Calculated minimum direct gap, ionisation energy and electron affinity for films that contain lithium

This page collects calculated minimum direct gap, ionisation energy and electron affinity for 10 films that contain lithium. The calculations used HSE06@PBE in GPAW. The crystal structures were relaxed beforehand with r2SCAN.

| crystal | crystal structure | film | minimum direct gap (eV) | ionisation energy (eV) | electron affinity (eV) |
|---|---|---|---|---|---|
| Li2GePbS4(100) | I-42m | 6.5 Å | 2.8 | 6.89 | 4.1 |
| CaLi2SiO4(100) | I-42m | 7.6 Å | 5.4 | 8.22 | 2.8 |
| LiHC2O2(010) | P-1 | 9.4 Å | 4.5 | 7.25 | 2.8 |
| Li3Al2GaO6(010) | C2/m | 4.3 Å | 4.1 | 6.72 | 2.6 |
| Li2GeO3(100) | Cmc2_1 | 14.5 Å | 5.7 | 7.50 | 1.9 |
| Li4PH(001) | I4_1/a | 9.0 Å | 2.4 | 3.85 | 1.7 |
| Li2S(11-20) | P6_3/mmc | 9.7 Å | 4.2 | 5.76 | 1.6 |
| Li4HN(110) | I4_1/a | 5.1 Å | 2.7 | 4.14 | 1.5 |
| LiCl(110) | rock salt | 14.3 Å | 6.4 | 7.71 | 1.3 |
| Li2O(111) | antifluorite | 7.9 Å | 4.3 | 5.20 | 0.9 |

On the whole, the minimum direct gap is larger in crystals whose ionisation energy is higher. The tendency does not hold for Li2GePbS4(100) compared with Li2O(111). Li2GePbS4(100) has the higher ionisation energy, 6.89 eV against 5.20 eV. Its minimum direct gap of 2.8 eV is still smaller than the 4.3 eV of Li2O(111).

The mean ionisation energy is 5.08 eV for the 3 crystals that contain hydrogen. It is 6.86 eV for all other entries. CaLi2SiO4(100) has the highest ionisation energy here (8.22 eV). Li4PH(001) has the lowest (3.85 eV).